What follows is a table of 19 crystals that contain lithium. The band gap and longitudinal speed of sound in it were calculated at the r2SCAN level with GPAW 26.7.0.

| crystal | structure | band gap (eV) | longitudinal speed of sound (km/s) |
|---|---|---|---|
| LiCoIrSi | F-43m | 0.0 | 5.989 |
| LiPb | P4/mmm | 0.0 | 2.595 |
| LiCdBi | half-Heusler | 0.0 | 3.069 |
| Ca2LiTl | Heusler | 0.0 | 3.718 |
| LiCo2Si | Heusler | 0.0 | 7.669 |
| Li2ZnGe | F-43m | 0.3 | 5.128 |
| Li2NiH4 | I4/mmm | 0.8 | 5.057 |
| LiGaHg2Te4 | I-4 | 0.9 | 2.910 |
| Li2Mg2BiAs | P-4m2 | 1.0 | 4.451 |
| Li3SbTe4 | P-43m | 1.1 | 1.736 |
| LiZnSb | half-Heusler | 1.2 | 4.195 |
| LiZnP | half-Heusler | 1.6 | 6.258 |
| SrLi2GeS4 | I-42m | 2.5 | 5.143 |
| Li4I3Br | Pm-3m | 4.9 | 3.371 |
| NaLi3Br4 | Pm-3m | 5.5 | 3.830 |
| LiBr | wurtzite | 5.6 | 3.255 |
| LiBr | NiAs type | 5.8 | 3.822 |
| NaLiCl2 | P4/mmm | 6.4 | 5.266 |
| Li2BrCl | P4/mmm | 6.5 | 4.583 |

The longitudinal speed of sound ranges from 1.736 km/s for Li3SbTe4 up to 7.669 km/s for LiCo2Si. For these crystals, knowing the longitudinal speed of sound doesn't tell you much about the band gap.